## Computed elastic constant C13 and elastic constant C33 for a set of crystals of space group P3m1

The table below lists the elastic constant C13 and elastic constant C33 of 7 crystals of space group P3m1, calculated with PET-MAD-S 1.6 in UPET.

| crystal | C13 (GPa) | C33 (GPa) |
|---|---|---|
| Al2SbAs | 28.47 | 127.37 |
| AlCu2Ag | 73.47 | 195.84 |
| HfSi4C5 | 81.88 | 466.56 |
| Ta2GeSnC2 | 126.82 | 223.75 |
| Al3Ga3AsN5 | 91.49 | 333.25 |
| BaHfS3 | 49.07 | 78.72 |
| MgCuSe2 | 39.85 | 95.10 |

Of the crystals listed, Ta2GeSnC2 has the highest elastic constant C13 (126.82 GPa) and Al2SbAs the lowest (28.47 GPa). The elastic constant C33 and the elastic constant C13 broadly move together: crystals with a higher elastic constant C33 mostly show a higher elastic constant C13. Compare Al2SbAs with BaHfS3: the former has the higher elastic constant C33, at 127.37 GPa against 78.72 GPa, but its elastic constant C13 of 28.47 GPa is lower than the 49.07 GPa of BaHfS3.